# Crystals of the WC type: lattice parameter c, elastic constant C11, elastic constant C33 and transverse speed of sound

The following table gives lattice parameter c, elastic constant C11, elastic constant C33 and transverse speed of sound for 13 crystals of the WC type. Each value is a calculated one. The method is PET-OMat-S, and the program is UPET.

```
crystal   c (Å)  C11 (GPa)  C33 (GPa)  transverse speed of sound (km/s)
CuIr     4.3587      400.5      337.3                              2.26
NiPd     4.2420      258.7      286.3                              2.31
WGe      3.7798      245.3      335.4                              2.42
FePd     4.3203      238.0      294.7                              2.49
WSi      3.5870      246.7      351.5                              2.56
CuRh     4.3295      311.1      291.9                              2.57
TaAs     3.4860      235.8      326.9                              2.89
WN       2.9412      635.0      563.0                              2.94
TaC      2.8770      469.3      659.0                              3.03
CoRh     4.1677      300.8      312.9                              3.19
TaP      3.3449      291.2      439.3                              3.36
WP       3.2141      362.1      542.4                              3.44
WC       2.8510      692.2      922.7                              4.15
```

The elastic constant C11 tends to follow the elastic constant C33. When the elastic constant C33 is higher, the elastic constant C11 is mostly higher. An exception is WGe. Its elastic constant C33 of 335.4 GPa is higher than the 291.9 GPa of CuRh. Its elastic constant C11 of 245.3 GPa is lower than the 311.1 GPa of CuRh. TaAs and NiPd also break the trend. TaAs has the higher elastic constant C33, 326.9 GPa compared with 286.3 GPa. But its elastic constant C11, 235.8 GPa, is lower than the 258.7 GPa of NiPd.